The table lists the net spin moment per atom and density of states near the Fermi level of 6 crystals of space group I4/mcm, calculated with r2SCAN in VASP 6.6.1. Mean atomic masses are given for reference. They follow from the chemical formulas and are not results of the calculations.

| crystal | mean atomic mass (u) | net moment per atom (μB) | DOS within 0.2 eV of the Fermi level (states/eV per atom) |
|---|---|---|---|
| SrRuO3 | 47 | 0.402 | 0.2 |
| VCdO3 | 42 | 0.200 | 0.3 |
| Fe2B | 41 | 1.537 | 0.5 |
| Co2B | 43 | 0.884 | 0.5 |
| Co2Ru | 73 | 1.396 | 0.7 |
| Co2Ir | 103 | 1.563 | 0.9 |

Crystals with a larger net spin moment per atom tend to have a higher density of states near the Fermi level as well. SrRuO3 and VCdO3 go against this tendency. The net spin moment per atom of SrRuO3 is larger (0.402 μB against 0.200 μB), while its density of states near the Fermi level is lower: 0.2 states/eV per atom against 0.3 states/eV per atom. For Fe2B the net spin moment per atom is 1.537 μB and for Co2Ir it is 1.563 μB, almost the same. Their density of states near the Fermi level, at 0.5 states/eV per atom and 0.9 states/eV per atom, is clearly different. A mean net spin moment per atom of 1.281 μB is found for the 3 crystals that contain cobalt, against 0.713 μB for all other entries.